**Crystals of three elements: Debye temperature and elastic constant C13**

Calculated here with MACE-MPA-0 in MACE: Debye temperature and elastic constant C13 of 12 crystals of three elements, one row per crystal.

```
crystal           elastic Debye temperature (K)  C13 (GPa)
Al4Ni3Pt (R3)                             440.1        121
FeCoNi6 (P4/mmm)                          517.6        168
BeHgS2 (R3m)                              254.8         45
Ce2CoO4 (I4/mmm)                          361.6        111
Ga5As2P3 (R3m)                            354.9         42
Pt3SnTe8 (P-3m1)                          186.4         40
Zr7Pb2O16 (R-3)                           463.8        130
Na4RhO4 (I4/m)                            332.4         30
PdPt3Te8 (R-3)                            185.7         55
Al5SbP4 (I-4)                             454.5         70
Zr4HfO10 (R-3m)                           525.7        206
LiCo6B4 (P-6m2)                           612.7        162
```

Set side by side, Debye temperature and elastic constant C13 mostly move in the same direction, a higher Debye temperature going with a higher elastic constant C13. Not every pair follows the tendency. The Debye temperature of Na4RhO4 is higher than that of PdPt3Te8 (332.4 K versus 185.7 K), while its elastic constant C13 of 30 GPa is lower than the 55 GPa of PdPt3Te8.